### Calculated band gap, volume per atom and effective electron mass of crystals of space group P6_3/mmc

The table lists the band gap, volume per atom and effective electron mass of 8 crystals of space group P6_3/mmc, which we calculate with r2SCAN in VASP 6.6.1. We take the mean atomic mass directly from the formula, not from the calculations.

```
crystal,band gap (eV),volume per atom (Å³),electron mass (mₑ),mean atomic mass (u)
InCuO2,0.7,13.8,0.494,53
K3Sb,0.8,43.0,0.166,60
BaPtS3,0.9,23.8,0.420,86
NaInO2,1.3,15.3,0.272,42
LiInO2,2.4,13.5,0.334,38
SnO2,2.4,28.8,0.284,50
NaLiO2,2.8,10.2,1.271,15
SiO2,6.0,16.9,0.605,20
```

The table shows a tendency for the mean atomic mass to decrease as the band gap increases. A case that does not fit is the comparison of BaPtS3 (band gap 0.9 eV, mean atomic mass 86 u) with InCuO2 (band gap 0.7 eV, mean atomic mass 53 u), where the larger band gap is accompanied by a higher mean atomic mass. The band gap spans from 0.7 eV for InCuO2 to 6.0 eV for SiO2.